Change in volume per atom, substitution energy and distance to the site's neighbours of point defects in crystals that contain scandium

This table gives calculated change in volume per atom, substitution energy and distance to the site's neighbours for 16 point defects in crystals that contain scandium. The calculations used MACE-MPA-0+D3(BJ) and were run in MACE.

```
crystal,crystal structure,defect,change in volume (%),substitution energy (eV),mean distance to neighbours (Å)
Y2ScInN4,I-4m2,"C-doped, cell of 32 atoms",0.443,3.431,2.378
ScAgP2S6,P-31c,"Hf-doped, cell of 40 atoms",0.973,0.709,2.553
ScAl2InN4,I-4,"Pb-doped, −1% biaxial strain in the (001) plane, cell of 32 atoms",0.903,1.930,2.231
ScAlInN3,P-3m1,"O-doped, cell of 48 atoms",0.041,-3.063,2.331
Sc5AlN6,P2/m,"C-doped, cell of 24 atoms",1.303,3.850,2.244
Ba3Sc2S6,I4/mmm,"Sr-doped, cell of 33 atoms",-0.681,0.345,3.514
Sc2GaInO6,R3,"Sn-doped, cell of 40 atoms",1.452,0.491,2.090
CsKScAgCl6,F-43m,"Hg-doped, cell of 40 atoms",1.367,0.719,2.733
Sc4InN5,C2/m,"C-doped, cell of 30 atoms",1.014,3.383,2.271
ScInN2,R-3m,"O-doped, +1.2% biaxial strain in the (0001) plane, cell of 28 atoms",0.138,-2.554,2.353
ScGaO3,Cm,"Cd-doped, cell of 30 atoms",2.114,6.458,2.317
YScAl2N4,R-3m,"O-doped, cell of 32 atoms",-0.163,-2.830,2.268
Sc3Al2GaN6,Cm,"Hg-doped, cell of 24 atoms",3.298,5.699,2.261
Sc3AlN4,I4/mmm,"O-doped, cell of 32 atoms",-0.374,-3.298,2.233
Sc2InN3,I4/mmm,"C-doped, cell of 30 atoms",0.789,2.768,2.279
ScSbTeSe2,R3m,"I-doped, cell of 35 atoms",1.282,0.525,3.119
```

Ordering the crystals by rising substitution energy puts them roughly in order of rising change in volume per atom too. C-doped Y2ScInN4 and Sn-doped Sc2GaInO6 are an exception. C-doped Y2ScInN4 has a higher substitution energy than Sn-doped Sc2GaInO6 (3.431 eV and 0.491 eV), but a smaller change in volume per atom (0.443 % and 1.452 %).

The mean substitution energy is 4.216 eV among the 3 crystals that contain gallium and 0.455 eV among the others. Cd-doped ScGaO3 has the highest substitution energy in the table, at 6.458 eV. O-doped Sc3AlN4 has the lowest substitution energy, at -3.298 eV.